Here you find 19 crystals that contain gallium. For each of them, the volume per atom, formation energy and density were calculated with PBEsol in Quantum ESPRESSO, and the table shows the results.

```json
[
  {"crystal": "GaAlSb2 (P2/m)", "volume per atom (Å³)": 29.3, "formation energy (eV/atom)": -0.004, "density (g/cm³)": 4.829},
  {"crystal": "GaInAsN (I2_12_12_1)", "volume per atom (Å³)": 18.4, "formation energy (eV/atom)": -0.140, "density (g/cm³)": 6.181},
  {"crystal": "Ga4Sb3As (R3m)", "volume per atom (Å³)": 27.0, "formation energy (eV/atom)": -0.142, "density (g/cm³)": 5.522},
  {"crystal": "GaIn2N3 (I-4m2)", "volume per atom (Å³)": 14.0, "formation energy (eV/atom)": -0.184, "density (g/cm³)": 6.766},
  {"crystal": "GaTlTe2 (R-3m)", "volume per atom (Å³)": 27.9, "formation energy (eV/atom)": -0.205, "density (g/cm³)": 7.875},
  {"crystal": "VGaP (P-62m)", "volume per atom (Å³)": 13.5, "formation energy (eV/atom)": -0.291, "density (g/cm³)": 6.211},
  {"crystal": "Ga4As3P (P-4m2)", "volume per atom (Å³)": 22.0, "formation energy (eV/atom)": -0.334, "density (g/cm³)": 5.044},
  {"crystal": "Ga5As2P3 (R3m)", "volume per atom (Å³)": 21.1, "formation energy (eV/atom)": -0.360, "density (g/cm³)": 4.655},
  {"crystal": "Ga2InN3 (I-4m2)", "volume per atom (Å³)": 12.7, "formation energy (eV/atom)": -0.380, "density (g/cm³)": 6.477},
  {"crystal": "BaGaSnH (P3m1)", "volume per atom (Å³)": 23.3, "formation energy (eV/atom)": -0.570, "density (g/cm³)": 5.834},
  {"crystal": "Al2GaPN4 (I-42m)", "volume per atom (Å³)": 11.0, "formation energy (eV/atom)": -0.634, "density (g/cm³)": 3.966},
  {"crystal": "ZnGa2SiO6 (P4/mmm)", "volume per atom (Å³)": 9.9, "formation energy (eV/atom)": -1.103, "density (g/cm³)": 5.543},
  {"crystal": "Al2GaN3 (I-4m2)", "volume per atom (Å³)": 10.8, "formation energy (eV/atom)": -1.183, "density (g/cm³)": 4.251},
  {"crystal": "LiGa2AgO4 (P3m1)", "volume per atom (Å³)": 12.0, "formation energy (eV/atom)": -1.422, "density (g/cm³)": 5.512},
  {"crystal": "MgZnGa4O8 (F-43m)", "volume per atom (Å³)": 10.4, "formation energy (eV/atom)": -2.045, "density (g/cm³)": 5.659},
  {"crystal": "ScGa2InO6 (R3)", "volume per atom (Å³)": 10.8, "formation energy (eV/atom)": -2.241, "density (g/cm³)": 6.080},
  {"crystal": "ZnAl3GaCdO8 (R3m)", "volume per atom (Å³)": 10.3, "formation energy (eV/atom)": -2.382, "density (g/cm³)": 5.277},
  {"crystal": "Sr2TaGaO6 (P4/mbm)", "volume per atom (Å³)": 12.2, "formation energy (eV/atom)": -2.850, "density (g/cm³)": 7.098},
  {"crystal": "YAl2GaO6 (R3)", "volume per atom (Å³)": 10.0, "formation energy (eV/atom)": -2.868, "density (g/cm³)": 5.113}
]
```

The volume per atom ranges from 9.9 Å³ for ZnGa2SiO6 to 29.3 Å³ for GaAlSb2. In most cases, the crystals whose volume per atom is larger are also those whose formation energy is higher. One exception is Sr2TaGaO6, whose volume per atom of 12.2 Å³ is larger than the 9.9 Å³ of ZnGa2SiO6, whilst its formation energy, -2.850 eV/atom, is lower than -1.103 eV/atom. The tendency is broken once more by BaGaSnH and GaIn2N3. Although the volume per atom of BaGaSnH is larger (23.3 Å³ against 14.0 Å³), the formation energy of BaGaSnH is lower, with -0.570 eV/atom against -0.184 eV/atom. LiGa2AgO4 and Sr2TaGaO6 have nearly the same volume per atom (12.0 Å³ and 12.2 Å³), but their formation energy differs clearly: -1.422 eV/atom against -2.850 eV/atom. Averaged over the 7 crystals that contain oxygen, the volume per atom comes to 10.8 Å³. The other crystals average 19.2 Å³.